Point defects in crystals that contain carbon compared by defect formation energy and maximum shift of a host atom

Using MACE-MPA-0 in MACE, we computed the defect formation energy and maximum shift of a host atom of 8 point defects in crystals that contain carbon. The table summarizes what came out.

| crystal | crystal structure | defect | defect formation energy (eV) | max. shift of a host atom (Å) |
|---|---|---|---|---|
| GeSiC2 | P6_3mc | Ge interstitial, cell of 33 atoms | 7.72 | 2.373 |
| WMo3C4 | Pmm2 | Mo vacancy (site 1 of 2), cell of 31 atoms | 4.45 | 0.085 |
| Zr4C3N | Pm-3m | C-on-N antisite, cell of 32 atoms | 2.03 | 0.012 |
| Si4Ge3C | P-43m | C-on-Si antisite, cell of 32 atoms | 1.96 | 0.388 |
| Al4C3 | R-3m | Al interstitial, +1.5% biaxial strain in the (0001) plane, cell of 50 atoms | 1.68 | 0.230 |
| TiSiC2 | P3m1 | C interstitial, cell of 37 atoms | 1.26 | 0.545 |
| HfTa3C4 | R-3m | H interstitial, +3% biaxial strain in the (111) plane, cell of 33 atoms | 1.14 | 0.120 |
| Ti3NbCN3 | R3m | N-on-C antisite, cell of 32 atoms | -1.41 | 0.029 |

The maximum shift of a host atom spans a range from 0.012 Å for the C-on-N antisite in Zr4C3N up to 2.373 Å for the Ge interstitial in GeSiC2. In this table, defect formation energy and maximum shift of a host atom show no clear relation to each other. The 3 crystals that contain silicon have a mean maximum shift of a host atom of 1.102 Å. The others average 0.095 Å.

The defects are neutral, and their energies are for atoms exchanged with the pure elements.